## Computed elastic constant C33 and mean nearest-neighbour distance for crystals that contain manganese

In this section I turn to 9 crystals that contain manganese. Their elastic constant C33 and mean nearest-neighbour distance, as listed below, come from calculations with MACE-MPA-0 that I carried out in MACE.

| crystal | structure | C33 (GPa) | mean nearest-neighbour distance (Å) |
|---|---|---|---|
| Mn2FeCo2 | I4/mmm | 246.03 | 2.41 |
| Mn2NiPdSb2 | R3m | 157.99 | 2.58 |
| YScMn2O6 | P-3m1 | 229.21 | 2.00 |
| Mn2CoCuGe2 | P-6m2 | 171.81 | 2.47 |
| Mn3GaFe3Ge | P4mm | 140.69 | 2.56 |
| Mn2ZnFeC | P4/mmm | 360.87 | 2.07 |
| Ba2TiMnO6 | P4/mmm | 248.17 | 2.16 |
| Ba2MnSiS6 | P-3m1 | 92.87 | 2.54 |
| Mn2In8CuAg | P422 | 76.18 | 2.82 |

- Of the crystals in the table, Mn2In8CuAg has the largest mean nearest-neighbour distance, 2.82 Å, and YScMn2O6 the smallest, 2.00 Å.
- I find that mean nearest-neighbour distance and elastic constant C33 tend to move in opposite directions: where the mean nearest-neighbour distance is larger, the elastic constant C33 is usually lower.
- I note an exception in Mn2NiPdSb2 and Ba2MnSiS6. Although Mn2NiPdSb2 has a larger mean nearest-neighbour distance (2.58 Å) than Ba2MnSiS6 (2.54 Å), its elastic constant C33 of 157.99 GPa is higher than the 92.87 GPa found for Ba2MnSiS6.
- Ba2TiMnO6 and YScMn2O6 also run against the tendency: the mean nearest-neighbour distance is 2.16 Å for Ba2TiMnO6 and 2.00 Å for YScMn2O6, yet the elastic constant C33 is 248.17 GPa for Ba2TiMnO6 and 229.21 GPa for YScMn2O6, so the elastic constant C33 of Ba2TiMnO6 is higher.

These results do not tell us which of the crystals can be made in practice. Several of them exist only as calculated structures.